The maximum zone-centre phonon frequency without LO shift, lattice parameter a and density below were calculated for 8 crystals of the WC type with CHGNet 0.3.0, using the chgnet package.

```
crystal  max. phonon at Γ, no LO shift (cm⁻¹)  a (Å)  density (g/cm³)
MgIn                                    118.8   3.35            4.819
WP                                      258.0   3.21           12.344
NbN                                     514.0   2.98            7.986
VN                                      339.2   2.75            6.260
IrRu                                    147.9   2.75           17.144
InCd                                     37.1   3.27            7.448
InHg                                     32.6   3.60            9.562
ZnIn                                    118.4   3.49            6.728
```

Averaged over the 4 crystals that contain indium, the lattice parameter a is 3.43 Å. Over the remaining crystals it is 2.92 Å. As lattice parameter a rises, maximum zone-centre phonon frequency without LO shift mostly falls. Against this tendency, the lattice parameter a of NbN exceeds that of IrRu (2.98 Å against 2.75 Å), while its maximum zone-centre phonon frequency without LO shift is higher: 514.0 cm⁻¹ against 147.9 cm⁻¹.